The table below lists the volume per atom and maximum zone-centre phonon frequency without LO shift of 10 crystals of space group P-6m2, all of which were calculated with r2SCAN in the unnamed plane-wave code.

| crystal | volume per atom (Å³) | max. phonon at Γ, no LO shift (cm⁻¹) |
|---|---|---|
| LaScO3 | 18.6 | 655.99 |
| Nb2SiC | 13.9 | 618.33 |
| K2ZnCdBi2 | 35.6 | 152.42 |
| LuGaIn2O6 | 12.8 | 688.70 |
| HfAlW | 17.6 | 237.08 |
| K2ZnCdSb2 | 33.1 | 193.15 |
| CuAuSn2 | 20.7 | 224.32 |
| CaAlGe | 22.8 | 380.13 |
| RbGe2AsBr2 | 28.3 | 200.41 |
| W2SiB | 13.0 | 688.83 |

On the whole, crystals with a larger volume per atom tend to have a lower maximum zone-centre phonon frequency without LO shift, although the trend is not without exceptions. Against this trend, LaScO3 combines a larger volume per atom than Nb2SiC (18.6 Å³ versus 13.9 Å³) with a maximum zone-centre phonon frequency without LO shift that is higher (655.99 cm⁻¹ versus 618.33 cm⁻¹). The volume per atom ranges from 12.8 Å³ for LuGaIn2O6 up to 35.6 Å³ for K2ZnCdBi2. It should be kept in mind that these calculations say nothing about whether every crystal listed can be synthesised, and some are known only from theory.